**The calculated substitution energy, change in volume per atom and distance to the site's neighbours of a set of barium-doped crystals**

Using MACE-MPA-0 in MACE, we calculated the substitution energy, change in volume per atom and distance to the site's neighbours of 18 barium-doped crystals, and the results are collected in the table below.

| crystal | crystal structure | defect | substitution energy (eV) | change in volume (%) | mean distance to neighbours (Å) |
|---|---|---|---|---|---|
| SrTiO3 | I4/mcm | Ba-doped, cell of 40 atoms | 9.310 | 7.8 | 2.3865 |
| ScN | rock salt | Ba-doped, cell of 32 atoms | 8.000 | 6.2 | 2.5028 |
| YSc2N3 | Immm | Ba-doped, cell of 30 atoms | 5.987 | 4.0 | 2.5879 |
| LaYScAlO6 | R3 | Ba-doped, cell of 40 atoms | 3.314 | 2.0 | 2.5594 |
| LaIrSi3 | I4mm | Ba-doped, cell of 25 atoms | 1.766 | 1.3 | 3.3308 |
| AcN | wurtzite | Ba-doped, cell of 36 atoms | 1.459 | 0.8 | 2.7611 |
| LaCeFe2Si2 | P4mm | Ba-doped, cell of 24 atoms | 1.403 | 2.8 | 3.3074 |
| LaC2 | I4/mmm | Ba-doped, cell of 24 atoms | 1.396 | 3.3 | 2.9334 |
| LaPd2Ge2 | I4/mmm | Ba-doped, cell of 25 atoms | 1.229 | 2.1 | 3.4186 |
| La3Ag4Sn4 | Immm | Ba-doped, cell of 33 atoms | 0.646 | 1.2 | 3.4560 |
| Rb | bcc | Ba-doped, cell of 32 atoms | 0.565 | −0.8 | 4.8404 |
| SrIn2P2 | P6_3/mmc | Ba-doped, cell of 30 atoms | 0.217 | 1.2 | 3.1490 |
| SrTl | P4/mmm | Ba-doped, +2.4% biaxial strain in the (001) plane, cell of 32 atoms | 0.094 | 0.6 | 3.8590 |
| SrAg2Ge2 | I4/mmm | Ba-doped, cell of 25 atoms | 0.042 | 1.3 | 3.5170 |
| Sr2PH | P3m1 | Ba-doped, cell of 36 atoms | −0.026 | 0.7 | 3.1728 |
| CsRbH2 | P4/mmm | Ba-doped, cell of 32 atoms | −0.349 | −4.9 | 2.8798 |
| K3LiGe4 | Pnma | Ba-doped, cell of 32 atoms | −0.571 | −0.6 | 3.8676 |
| RbH | rock salt | Ba-doped, cell of 54 atoms | −0.651 | −0.7 | 2.7261 |

The substitution energy spans the range from −0.651 eV for Ba-doped RbH to 9.310 eV for Ba-doped SrTiO3. As a loose trend, the substitution energy is higher in those crystals whose change in volume per atom is larger.

The trend is not without exceptions. The change in volume per atom of Ba-doped Sr2PH is larger than that of Ba-doped Rb, 0.7 % compared with −0.8 %, but the substitution energy of Ba-doped Sr2PH is lower: −0.026 eV against 0.565 eV. Averaged over the 3 crystals that contain scandium, the substitution energy is 5.767 eV. For the others, it is 1.102 eV. These energies are for neutral defects, with atoms exchanged against the pure elements.